The table below gives the density and lattice parameter a of 7 crystals of the Cu3Au type that contain palladium, which I calculated with LDA in Quantum ESPRESSO. The mean atomic mass column comes from the formula alone, not from the calculations.

```json
[
  {"crystal": "VPd3", "density (g/cm³)": 11.1, "a (Å)": 3.81, "mean atomic mass (u)": 92.6},
  {"crystal": "MnPd3", "density (g/cm³)": 11.2, "a (Å)": 3.81, "mean atomic mass (u)": 93.5},
  {"crystal": "AgPd3", "density (g/cm³)": 12.1, "a (Å)": 3.88, "mean atomic mass (u)": 106.8},
  {"crystal": "Ag3Pd", "density (g/cm³)": 11.5, "a (Å)": 3.96, "mean atomic mass (u)": 107.5},
  {"crystal": "InPd3", "density (g/cm³)": 11.9, "a (Å)": 3.93, "mean atomic mass (u)": 108.5},
  {"crystal": "LaPd3", "density (g/cm³)": 10.9, "a (Å)": 4.12, "mean atomic mass (u)": 114.5},
  {"crystal": "Au3Pd", "density (g/cm³)": 18.2, "a (Å)": 3.99, "mean atomic mass (u)": 174.3}
]
```

On the whole, the lattice parameter a rises with the mean atomic mass, though not for every pair. The tendency does not hold for InPd3 and Ag3Pd. Although InPd3 has the higher mean atomic mass, 108.5 u compared with 107.5 u, its lattice parameter a of 3.93 Å is smaller than the 3.96 Å of Ag3Pd.